### Calculated work function and density of states near the Fermi level of films that contain germanium

This brief covers 20 films that contain germanium. Their work function and density of states near the Fermi level, as listed in the table, were calculated with PBE in CP2K. The structures used here are those obtained from an earlier relaxation with PBEsol.

```
crystal           crystal structure    film  work function (eV)  DOS within 0.2 eV of the Fermi level (states/eV per atom)
VGe2Sb(11-20)                   R3m   5.5 Å               4.205                                                       0.50
BaSrRh4Ge4(010)                C2/m   4.2 Å               3.675                                                       0.68
W3Si4Ge2(100)                  Fmm2   6.9 Å               4.372                                                       0.70
LaTiGe2(001)                   Cmcm   4.1 Å               3.091                                                       1.32
Pd2SiGe(100)                 Pmn2_1   3.5 Å               4.683                                                       0.46
CoNiGe2(010)                 Pmn2_1  15.8 Å               4.637                                                       0.66
Si2GeC(11-20)                  P3m1   5.2 Å               4.703                                                       0.25
CoMoGe2(100)                   P2_1   4.8 Å               4.741                                                       1.03
ZrSiGe(001)                    C2/c  11.3 Å               3.649                                                       0.47
Ni2SiGe(001)                   P2_1  13.8 Å               4.565                                                       0.44
W2MoSi5Ge(010)                   Cm   9.1 Å               4.480                                                       0.52
SiGe3SnPb2C(010)               Amm2  12.4 Å               4.427                                                       0.37
TiNiGe2(100)                 Pmn2_1   5.8 Å               4.406                                                       0.79
IrRuGe2(010)                 Pmn2_1   5.9 Å               4.962                                                       1.21
RhGe(001)                      Pnma   9.7 Å               4.446                                                       0.53
MoGeC2(11-20)                  P3m1   4.8 Å               4.684                                                       0.32
ZrTiSi3Ge(100)                   C2   4.3 Å               4.070                                                       0.49
TaGe2Sb(11-20)                  R3m   7.3 Å               4.576                                                       0.44
YCu2Ge2(100)                 I4/mmm   8.0 Å               4.160                                                       0.49
MoSiGe(100)                    I4mm   4.9 Å               4.811                                                       0.93
```

Among the crystals listed, IrRuGe2(010) has the largest work function (4.962 eV) and LaTiGe2(001) the smallest (3.091 eV). The work function and the density of states near the Fermi level of these crystals do not appear to be related in any systematic way. Si2GeC(11-20) (work function 4.703 eV, density of states near the Fermi level 0.25 states/eV per atom) and CoMoGe2(100) (work function 4.741 eV, density of states near the Fermi level 1.03 states/eV per atom) are nearly matched in the first property and distinct in the second. Averaged over the 3 crystals that contain titanium, the work function is 3.856 eV. For the remaining crystals the mean is 4.457 eV.